We report the gap between filled and empty levels, change in volume per atom and maximum atomic spin moment of 10 point defects in crystals that contain hafnium. The values were obtained from r2SCAN calculations in the unnamed code.

```json
[
  {"crystal": "Zr3HfO8", "crystal structure": "I-42m", "defect": "Y-doped, cell of 48 atoms", "gap between filled and empty levels (eV)": 0.00, "change in volume (%)": 1.016, "max. spin moment of an atom (μB)": 0.06},
  {"crystal": "HfO2", "crystal structure": "Pca2_1", "defect": "12.5% H", "gap between filled and empty levels (eV)": 0.40, "change in volume (%)": -0.704, "max. spin moment of an atom (μB)": 0.09},
  {"crystal": "SrHfO3", "crystal structure": "I4/mcm", "defect": "Na-doped, cell of 30 atoms", "gap between filled and empty levels (eV)": 0.00, "change in volume (%)": -0.096, "max. spin moment of an atom (μB)": 0.10},
  {"crystal": "Mg2HfGeO6", "crystal structure": "R3", "defect": "Al-doped, cell of 40 atoms", "gap between filled and empty levels (eV)": 0.00, "change in volume (%)": -1.833, "max. spin moment of an atom (μB)": 0.14},
  {"crystal": "HfSn3S8", "crystal structure": "R-3m", "defect": "P-doped, cell of 48 atoms", "gap between filled and empty levels (eV)": 0.65, "change in volume (%)": 0.608, "max. spin moment of an atom (μB)": 0.39},
  {"crystal": "Hf3Ge3N8", "crystal structure": "Imm2", "defect": "3.12% C", "gap between filled and empty levels (eV)": 0.94, "change in volume (%)": 0.614, "max. spin moment of an atom (μB)": 0.40},
  {"crystal": "Hf3N4", "crystal structure": "I-43d", "defect": "Ir-doped, cell of 28 atoms", "gap between filled and empty levels (eV)": 0.04, "change in volume (%)": 1.377, "max. spin moment of an atom (μB)": 0.41},
  {"crystal": "HfSn3O8", "crystal structure": "C222", "defect": "V-doped, cell of 48 atoms", "gap between filled and empty levels (eV)": 0.83, "change in volume (%)": -1.272, "max. spin moment of an atom (μB)": 0.81},
  {"crystal": "ZrHf2Ni4Sb4", "crystal structure": "I-42m", "defect": "Co-doped, cell of 44 atoms", "gap between filled and empty levels (eV)": 0.56, "change in volume (%)": 0.055, "max. spin moment of an atom (μB)": 1.09},
  {"crystal": "HfSiO4", "crystal structure": "I4_1/amd", "defect": "25% Re", "gap between filled and empty levels (eV)": 1.12, "change in volume (%)": 4.901, "max. spin moment of an atom (μB)": 1.37}
]
```

A larger maximum atomic spin moment generally goes with a larger gap between filled and empty levels, although not in every case. The tendency does not hold for Co-doped ZrHf2Ni4Sb4 and Hf3Ge3N8 with 3.12% C. Although Co-doped ZrHf2Ni4Sb4 has a larger maximum atomic spin moment, 1.09 μB compared with 0.40 μB, its gap between filled and empty levels of 0.56 eV is smaller than the 0.94 eV of Hf3Ge3N8 with 3.12% C. Al-doped Mg2HfGeO6 and HfO2 with 12.5% H likewise run against the tendency. With 0.14 μB, Al-doped Mg2HfGeO6 has a larger maximum atomic spin moment than HfO2 with 12.5% H, which has 0.09 μB. Nevertheless, the gap between filled and empty levels of Al-doped Mg2HfGeO6 is smaller: 0.00 eV versus 0.40 eV.